For 8 crystals of space group P2_1/c, the band gaps listed here were calculated with r2SCAN, using VASP 6.6.1. Before these calculations, the structures were relaxed with another method, PBE. Mean atomic masses are taken from the formula rather than from the calculations.

```
crystal  band gap (eV)  mean atomic mass (u)
TaNO              2.29                 70.32
CuF2              0.00                 33.85
K3GaSe3           2.55                 60.56
ZrO2              4.12                 41.07
HfO2              4.53                 70.16
YNbO4             2.56                 40.97
HfNbO4            0.00                 55.90
TiO2              2.71                 26.62
```

Going down the group in the series TiO2 2.71 eV, ZrO2 4.12 eV, HfO2 4.53 eV, the band gap increases throughout. Within this set, knowing the mean atomic mass gives no clear indication of the band gap. Similar in mean atomic mass (70.32 u and 70.16 u), the crystals TaNO and HfO2 nonetheless differ markedly in band gap, at 2.29 eV and 4.53 eV.